# Calculated minimum optical phonon frequency, maximum zone-centre phonon frequency without LO shift and bulk modulus of crystals of four elements

Below are 11 crystals of four elements with their minimum optical phonon frequency, maximum zone-centre phonon frequency without LO shift and bulk modulus. The values come from LDA calculations run in CP2K.

```
crystal             min. optical phonon at Γ (cm⁻¹)  max. phonon at Γ, no LO shift (cm⁻¹)  bulk modulus (GPa)
CdHg2Te2S (P3m1)                              17.32                                265.75                49.5
SnBiSbTe4 (P2_1/m)                            35.17                                154.31                41.1
Ga3InSb3As (Cm)                               37.68                                248.24                56.0
CuAsPCl (P3m1)                                44.90                                366.87                52.4
Ga4TeSeS2 (Pm)                                47.46                                371.90                27.4
Ca3Ag3Bi2P (P-6)                              51.87                                257.56                67.2
Al2InAs2P (I-4m2)                             64.66                                405.51                73.6
GaBSbP (P3m1)                                 77.70                                678.56                95.9
AlGaIn2O6 (P-6m2)                             90.90                                739.14               203.2
ScGaIn2O6 (R3)                               146.25                                636.56               194.9
Al3BP2N2 (P-4m2)                             165.73                                734.41               153.9
```

- At one end of the minimum optical phonon frequency column stands Al3BP2N2 with 165.73 cm⁻¹. At the other end stands CdHg2Te2S with 17.32 cm⁻¹.
- Where the bulk modulus is higher, the minimum optical phonon frequency is mostly higher too.
- Not every crystal fits. CdHg2Te2S has the higher bulk modulus (49.5 GPa, against 27.4 GPa for Ga4TeSeS2) but the lower minimum optical phonon frequency (17.32 cm⁻¹, against 47.46 cm⁻¹).
- Splitting the table helps here. The 3 crystals that contain tellurium have a mean minimum optical phonon frequency of 33.32 cm⁻¹, the others one of 84.96 cm⁻¹.

Such calculations leave open whether every one of these crystals can be made. Some of them exist only on paper.